**The maximum atomic orbital moment and maximum atomic spin moment of point defects in crystals that contain oxygen**

Calculations with PBEsol+SOC in VASP gave the maximum atomic orbital moment and maximum atomic spin moment of 10 point defects in crystals that contain oxygen. The table below shows the results. Before the calculations, all structures were relaxed with PBEsol.

| crystal | crystal structure | defect | max. orbital moment of an atom (μB) | max. spin moment of an atom (μB) |
|---|---|---|---|---|
| MgZnO2 | I-42d | Mg vacancy, +0.75% biaxial strain in the (001) plane, cell of 31 atoms | 0.003 | 0.34 |
| ZrO2 | P4_2/nmc | Gd-doped, cell of 24 atoms | 0.027 | 6.61 |
| Al2O3 | C2/m | Ge-doped, cell of 60 atoms | 0.001 | 0.28 |
| SrTiO3 | I4/mcm | Gd-doped, cell of 40 atoms | 0.089 | 6.50 |
| BaZrO3 | cubic perovskite | 4.17% P | 0.002 | 0.30 |
| MoO3 | P2_1/c | Rh-doped, cell of 32 atoms | 0.019 | 1.07 |
| CaV2O6 | C2/m | Ti-doped, cell of 27 atoms | 0.002 | 0.36 |
| VO2 | P4_2/mnm | 25% Co | 0.009 | 0.42 |
| HfSiO4 | I4_1/amd | 25% Re | 0.114 | 2.10 |
| BaNiO3 | P6_3mc | Ag-doped, cell of 30 atoms | 0.009 | 0.29 |

Of the crystals in the table, Gd-doped ZrO2 has the largest maximum atomic spin moment, at 6.61 μB. Ge-doped Al2O3 has the smallest, at 0.28 μB. Most crystals with a larger maximum atomic orbital moment also show a larger maximum atomic spin moment. The tendency does not hold for Ag-doped BaNiO3 and Ti-doped CaV2O6. The maximum atomic orbital moment of Ag-doped BaNiO3 is larger: 0.009 μB against 0.002 μB. But its maximum atomic spin moment is smaller: 0.29 μB against 0.36 μB.